# Computed mean nearest-neighbour distance, effective hole mass and band gap for crystals that contain sulfur

For this table we took 12 crystals that contain sulfur and ran PBE+D3(BJ) calculations in CP2K to get their mean nearest-neighbour distance, effective hole mass and band gap. The mean atomic mass column came from the formulas, not from the calculations.

```
crystal        structure  mean nearest-neighbour distance (Å)  mean atomic mass (u)  hole mass (mₑ)  band gap (eV)
Li3PSe2S2           Fmm2                               2.2382                 34.23            0.96            2.2
Li3PSe3S              Cm                               2.2526                 40.10            0.93            1.9
Li2GePbS4            I-4                               2.3717                 52.74            0.88            1.1
Li3SI                 R3                               2.4865                 35.96            0.71            3.7
Mg5TeSe2S2         I-4m2                               2.5513                 47.12            0.64            1.8
SnSeS               C2/m                               2.6597                 76.58            0.64            0.5
Sn3SeS5               R3                               2.6146                 66.16            0.62            0.8
Sn3Se2S4            C2/m                               2.6242                 71.37            0.56            0.6
MgZn2Cd2S5           R3m                               2.4126                 54.02            0.50            1.4
Bi4Sb4Te5SeS6         Pm                               2.8452                111.61            0.23            0.5
Zn4Te2SeS             Pm                               2.4467                 78.47            0.21            0.3
Cd3TeSeS              Cm                               2.6319                 95.98            0.18            0.5
```

For mean nearest-neighbour distance, the range ran from 2.2382 Å for Li3PSe2S2 up to 2.8452 Å for Bi4Sb4Te5SeS6. There was a rough trend: a higher mean atomic mass tended to come with a larger mean nearest-neighbour distance. Take Li2GePbS4 and Li3SI. Li2GePbS4 had a higher mean atomic mass (52.74 u vs. 35.96 u) but a smaller mean nearest-neighbour distance (2.3717 Å vs. 2.4865 Å), which went against the trend.